Comparing band gaps across crystals that contain aluminium

We calculated band gaps for 11 crystals that contain aluminium. The method was PW91 and the program was VASP 6.6.1. The results are collected in the table below. Before these calculations, each structure had been relaxed with PBEsol. Keep in mind that the mean atomic mass is fixed by the formula. It is not an outcome of the calculations.

\begin{tabular}{lrr}
\hline
crystal & band gap (eV) & mean atomic mass (u) \\
\hline
AlIn5Cu3 (P3m1) & 0.000 & 88 \\
Al2Co9Ge (P4/mmm) & 0.000 & 55 \\
Al3GaSe4 (I-42m) & 0.000 & 58 \\
SrAlGa (P-6m2) & 0.000 & 61 \\
Al3GaS4 (I-42m) & 0.000 & 35 \\
InAlN2 (I-42d) & 1.443 & 42 \\
ScAl2InO6 (P2\_1/c) & 2.671 & 31 \\
LuScAl2O6 (P2\_1/c) & 3.261 & 37 \\
LaScAl2O6 (P2\_1/c) & 3.589 & 33 \\
LiAlO2 (P4\_12\_12) & 4.769 & 16 \\
AlNO4 (P2\_1) & 5.527 & 17 \\
\hline
\end{tabular}

Averaged over the 5 crystals that contain oxygen, the band gap is 3.963 eV. Averaged over all other crystals, it is 0.241 eV. Most crystals with a larger band gap have a lower mean atomic mass. This is a tendency, not a strict rule. The tendency does not hold everywhere. Take InAlN2 and Al3GaS4. The band gap of InAlN2 is 1.443 eV and that of Al3GaS4 is 0.000 eV, so InAlN2 has the larger band gap. Even so, the mean atomic mass of InAlN2 is higher than that of Al3GaS4, 42 u compared with 35 u.